We calculated the densities of states near the Fermi level of 6 crystals of space group R32 with SCAN, using VASP 6.6.1, and collect the results in the table below. All calculations were performed on structures that had previously been relaxed with PBE. The mean atomic mass listed in the table is not a calculated quantity but follows directly from the chemical formula.

| crystal | mean atomic mass (u) | DOS within 0.2 eV of the Fermi level (states/eV per atom) |
|---|---|---|
| Au5Sn | 183.93 | 0.28 |
| LaTi2BiO6 | 53.96 | 0.43 |
| CaHfRu2O6 | 51.67 | 0.84 |
| LiVC2O6 | 17.79 | 0.34 |
| LiMnC2O6 | 18.19 | 0.45 |
| Ba3Al3SiGe2 | 74.03 | 0.50 |

The highest density of states near the Fermi level in the table belongs to CaHfRu2O6 (0.84 states/eV per atom) and the lowest density of states near the Fermi level to Au5Sn (0.28 states/eV per atom). The mean atomic mass does not follow the density of states near the Fermi level in any clear way across the table.